In the following table, 6 crystals that contain nitrogen are compared by their formation energy and effective electron mass, each value calculated with PBE+D3(BJ) in ABINIT.

```
crystal           formation energy (eV/atom)  electron mass (mₑ)
Al2PN (P-6m2)                           0.19               0.129
Al2B2PN3 (P-6m2)                       -0.31               0.238
B2PN (P-6m2)                            0.16               0.280
Al2GaB3N6 (Amm2)                       -0.68               0.482
AlB3PN3 (Pmm2)                         -0.53               0.487
InH4NF4 (I4/mcm)                       -1.57               0.551
```

- Al2PN has the highest formation energy in the table, 0.19 eV/atom, and InH4NF4 the lowest formation energy, -1.57 eV/atom.
- On the whole, a larger effective electron mass goes with a lower formation energy in this table.
- B2PN and Al2B2PN3 run against this tendency: the effective electron mass of B2PN is larger (0.280 mₑ against 0.238 mₑ), yet its formation energy is higher (0.16 eV/atom against -0.31 eV/atom).